Exercise: comparing elastic constant C11, transverse speed of sound and density across crystals that contain chromium

Let us work through a set of 12 crystals that contain chromium. Their elastic constant C11, transverse speed of sound and density were calculated with UPET 0.3.1 at the PET-OMat-S level and are listed below.

| crystal | structure | C11 (GPa) | transverse speed of sound (km/s) | density (g/cm³) |
|---|---|---|---|---|
| CrCoO3 | R32 | 350.18 | 4.59 | 5.6 |
| Ti2NbVCr2N6 | P-3m1 | 434.78 | 4.49 | 6.3 |
| VCrBi2 | P-3m1 | 97.57 | 1.82 | 9.4 |
| CrSi2 | P6_422 | 388.32 | 5.22 | 5.0 |
| Cr4AlN3 | P6_3/mmc | 271.03 | 3.78 | 5.7 |
| Nb2Cr2SiC3 | P3m1 | 338.60 | 4.13 | 6.5 |
| Ta2CrMoP4 | P3m1 | 282.60 | 3.65 | 8.9 |
| VCr3Te6 | R-3 | 85.85 | 2.23 | 6.5 |
| CrFeO3 | R32 | 324.23 | 4.35 | 5.0 |
| TiCr2Mo | Heusler | 309.73 | 2.68 | 7.5 |
| CrPd4 | I4/m | 195.25 | 2.33 | 10.6 |
| Cr4W3MoN8 | P-3m1 | 430.01 | 4.22 | 10.8 |

If we sort by elastic constant C11, Ti2NbVCr2N6 comes out on top with 434.78 GPa and VCr3Te6 ends up last with 85.85 GPa. Comparing the columns, crystals with a higher transverse speed of sound mostly have a higher elastic constant C11 as well.

A departure from this is found for CrCoO3 and Cr4W3MoN8. Although the transverse speed of sound of CrCoO3 is higher (4.59 km/s versus 4.22 km/s), its elastic constant C11 is lower (350.18 GPa versus 430.01 GPa). If we pick out the 3 crystals that contain vanadium, their mean elastic constant C11 is 206.07 GPa, compared with 321.11 GPa for the remaining ones.